**Calculated lattice parameter a and band gap of crystals of space group P4_2/mnm**

The lattice parameter a and band gap of 10 crystals of space group P4_2/mnm were computed with LDA in CP2K 2026.2. The table collects the results.

```
crystal  a (Å)  band gap (eV)
ScN      5.539            1.9
ZnO      5.471            0.7
GaN      5.447            2.0
AlN      5.241            4.1
BiO2     5.071            0.0
SnO2     4.697            1.1
TiO2     4.545            1.8
VO2      4.530            0.0
CrO2     4.378            0.0
MnO2     4.336            0.0
```

Of all entries, ScN has the largest lattice parameter a (5.539 Å). MnO2 has the smallest (4.336 Å). There is a tendency for the band gap to increase with the lattice parameter a.

An exception is ScN. Its lattice parameter a is larger than that of AlN (5.539 Å against 5.241 Å), but its band gap is smaller: 1.9 eV against 4.1 eV. Although TiO2 and VO2 have similar lattice parameters a, 4.545 Å and 4.530 Å, their band gaps of 1.8 eV and 0.0 eV are clearly different. Crystals that contain oxygen (7 of them) have a mean lattice parameter a of 4.718 Å, compared with 5.409 Å for the others.